## Calculated Young's modulus and Fermi velocity of crystals with the rock-salt structure

For 13 crystals with the rock-salt structure, the table gives the Young's modulus and Fermi velocity obtained from LDA calculations in Quantum ESPRESSO 7.5.

| crystal | Young's modulus (GPa) | mean Fermi velocity (×10⁵ m/s) |
|---|---|---|
| HgTe | 61 | 9.28 |
| LaSe | 95 | 7.08 |
| TiAs | 186 | 4.57 |
| YSe | 103 | 8.91 |
| AlAs | 98 | 7.59 |
| AuBr | 11 | 5.46 |
| VC | 580 | 4.90 |
| HfN | 453 | 11.11 |
| CdTe | 67 | 6.08 |
| CdO | 139 | 2.35 |
| LaS | 117 | 7.51 |
| YS | 137 | 9.23 |
| TaP | 224 | 7.42 |

The highest Young's modulus in the table belongs to VC (580 GPa), the lowest to AuBr (11 GPa). Across this set, the Young's modulus does not follow the Fermi velocity in any clear way.